Listed below are the minimum direct gaps of 11 crystals of three elements, as calculated with HSE06 using VASP 6.6.1. All structures had already been relaxed with PBEsol. The calculations here used those structures. A note on the mass column. No calculation is needed for it. It comes from the chemical formula alone.

```
crystal,structure,minimum direct gap (eV),mean atomic mass (u)
Cd2PbTe3,Imm2,2.158,136
PtSnS,P2_13,1.427,115
Ba3SeS2,P-3m1,3.087,93
ZrCoAs,half-Heusler,2.849,75
ScIn2N3,P-3m1,2.348,53
Mg2SbCl,R3m,1.308,51
AlInO3,R3m,4.185,38
Sc5InN6,P-3m1,2.399,35
ScAlN2,P-4m2,4.265,25
Si3GeO8,Cmmm,5.995,24
TiSi3O8,P3,6.194,22
```

The minimum direct gap and the mean atomic mass tend to move in opposite directions in this table. A crystal with a larger minimum direct gap will most often have a lower mean atomic mass. A few may break the pattern. The trend does not hold for every pair. Compare Ba3SeS2 with Mg2SbCl. The minimum direct gap of Ba3SeS2 is 3.087 eV, that of Mg2SbCl is 1.308 eV. But the mean atomic mass of Ba3SeS2 is higher, at 93 u against 51 u. For TiSi3O8 the minimum direct gap is 6.194 eV. No crystal in the table goes above that. For Mg2SbCl it is 1.308 eV, and none goes below. Now group the crystals. Take the 3 that contain oxygen. Their minimum direct gap averages 5.458 eV. For the rest, the average is 2.480 eV.